## Gap between filled and empty levels, substitution energy and maximum atomic spin moment of phosphorus-doped crystals that contain oxygen from calculation

The following table gives gap between filled and empty levels, substitution energy and maximum atomic spin moment for 10 phosphorus-doped crystals that contain oxygen. The values were obtained with r2SCAN, as implemented in VASP 6.6.1.

```
crystal	crystal structure	defect	gap between filled and empty levels (eV)	substitution energy (eV)	max. spin moment of an atom (μB)
Ga3InO6	Cm	P-doped, cell of 30 atoms	1.4	5.288	0.4
TiO2	P3_121	P-doped, cell of 27 atoms	1.4	5.836	0.4
ZnSiO3	Imm2	P-doped, cell of 50 atoms	1.1	6.271	0.3
Li2MnO3	C2/m	P-doped, cell of 36 atoms	0.9	6.957	2.9
GeSn3O8	Immm	P-doped, cell of 24 atoms	0.7	6.352	0.4
Sn2SeO3	R-3m	P-doped, cell of 24 atoms	0.6	2.319	0.3
InGaZnO4	R3m	P-doped, cell of 28 atoms	0.0	6.887	0.3
MoO2	fluorite	P-doped, cell of 48 atoms	0.0	7.159	1.8
AlInO3	P6_3/mmc	P-doped, cell of 30 atoms	0.0	7.757	0.3
ScZnGaO4	R3m	P-doped, cell of 28 atoms	0.0	7.022	0.3
```

The gap between filled and empty levels and the substitution energy tend to run in opposite directions: a larger gap between filled and empty levels usually comes with a lower substitution energy. P-doped ZnSiO3 and P-doped Sn2SeO3 run against this tendency. The gap between filled and empty levels is 1.1 eV for P-doped ZnSiO3 and 0.6 eV for P-doped Sn2SeO3, but the substitution energy of P-doped ZnSiO3, 6.271 eV, is higher than that of P-doped Sn2SeO3, 2.319 eV.